### Calculated mean nearest-neighbour distance, formation energy and density of crystals of space group Pmmn

We ran PET-OMAD-S calculations in UPET on 11 crystals of space group Pmmn and collected their mean nearest-neighbour distance, formation energy and density in the table below. Unlike the other columns, the mean atomic mass is simply worked out from the formula.

| crystal | mean nearest-neighbour distance (Å) | formation energy (eV/atom) | density (g/cm³) | mean atomic mass (u) |
|---|---|---|---|---|
| ZrTiSi2 | 2.605 | -0.63 | 4.997 | 48.82 |
| Sc4AlInN6 | 2.157 | -1.51 | 5.119 | 33.81 |
| ZrTiC2 | 2.198 | -0.87 | 5.970 | 40.78 |
| ZrTiGe2 | 2.649 | -0.61 | 6.859 | 71.09 |
| SnPbTeS | 2.944 | -0.40 | 7.124 | 121.39 |
| Nb2CN | 2.170 | -0.94 | 8.120 | 52.96 |
| WMoSi4 | 2.592 | -0.52 | 8.144 | 65.36 |
| ScTaInAs | 2.611 | -0.33 | 8.506 | 103.91 |
| HfTa3Si4 | 2.594 | -0.36 | 10.887 | 104.21 |
| CuPt | 2.561 | -0.09 | 16.079 | 129.31 |
| PdIr | 2.657 | 0.05 | 17.419 | 149.32 |

There is a rough trend in the table: a higher mean atomic mass mostly comes with a larger mean nearest-neighbour distance. For CuPt and ZrTiGe2 the rule breaks down. The mean atomic mass is 129.31 u for CuPt and 71.09 u for ZrTiGe2, while the mean nearest-neighbour distance is 2.561 Å for CuPt and 2.649 Å for ZrTiGe2, so the mean nearest-neighbour distance of CuPt is smaller. The mean nearest-neighbour distance ranges from 2.157 Å for Sc4AlInN6 up to 2.944 Å for SnPbTeS. Look at ZrTiC2 2.198 Å, ZrTiSi2 2.605 Å, ZrTiGe2 2.649 Å. One element is swapped for the next one down its group each time, and the mean nearest-neighbour distance increases at every step.